I run PBEsol calculations in VASP for 12 crystals that contain sodium, and the table shows the resulting elastic constant C11, elastic constant C33, static permittivity and effective electron mass.

\begin{tabular}{lrrrrr}
\hline
crystal & structure & C11 (GPa) & C33 (GPa) & static relative permittivity & electron mass (mₑ) \\
\hline
NaLaTi2O6 & P4/mmm & 348 & 342.0 & 561.9 & 0.60 \\
Na2MoSnO6 & R-3 & 250 & 221.6 & 43.4 & 0.78 \\
NaTaO3 & P4/mbm & 233 & 492.9 & 318.9 & 0.41 \\
NaLi5P2 & P3m1 & 88 & 61.4 & 12.1 & 0.34 \\
Na2TeO3 & P-3 & 85 & 59.1 & 9.0 & 1.10 \\
Na2SnAs2S6 & P-3 & 77 & 44.4 & 15.1 & 0.37 \\
BaNa2S2 & P-3m1 & 64 & 57.2 & 9.9 & 0.29 \\
BaNa2SiSe4 & I-42m & 58 & 46.3 & 11.4 & 0.43 \\
K3NaTe2O6 & P-3 & 58 & 57.5 & 8.8 & 1.18 \\
Na2ScH4ClO4 & P4/nmm & 41 & 37.9 & 7.4 & 0.49 \\
KNaTe & P4/nmm & 33 & 29.6 & 8.9 & 0.22 \\
Cs2NaI3 & P-3m1 & 16 & 19.5 & 6.8 & 0.32 \\
\hline
\end{tabular}

The elastic constant C11 ranges from 16 GPa for Cs2NaI3 up to 348 GPa for NaLaTi2O6. Crystals with a higher elastic constant C33 mostly have a higher elastic constant C11 as well, though not without exception. Against this tendency, K3NaTe2O6 has a higher elastic constant C33 than Na2SnAs2S6 (57.5 GPa against 44.4 GPa) and yet a lower elastic constant C11 (58 GPa against 77 GPa). The crystals that contain oxygen (6 of them) have a mean elastic constant C11 of 169 GPa, the others one of 56 GPa.